Values of lattice parameter b and formation energy across crystals of space group Imm2 that contain bromine

We ran PBEsol calculations in Quantum ESPRESSO 7.5 on 7 crystals of space group Imm2 that contain bromine and collected their lattice parameter b and formation energy in the table below.

| crystal | b (Å) | formation energy (eV/atom) |
|---|---|---|
| Cs2TiBr2Cl4 | 10.415 | -1.859 |
| Rb2TiBr2Cl4 | 10.039 | -1.812 |
| K2TiBr2Cl4 | 9.752 | -1.778 |
| CsRbSnI5Br | 8.106 | -1.148 |
| CsRbPbI5Br | 8.042 | -1.048 |
| CsRbSiI5Br | 7.928 | -1.083 |
| CsRbGeI5Br | 7.865 | -1.035 |

The formation energy and the lattice parameter b mostly move in opposite directions here, with a few crystals out of step. Take CsRbPbI5Br (formation energy -1.048 eV/atom, lattice parameter b 8.042 Å) and CsRbSiI5Br (formation energy -1.083 eV/atom, lattice parameter b 7.928 Å). The first has the higher formation energy, but its lattice parameter b is larger, which goes against the trend. The 3 crystals that contain chlorine have a mean formation energy of -1.816 eV/atom. The others average -1.079 eV/atom.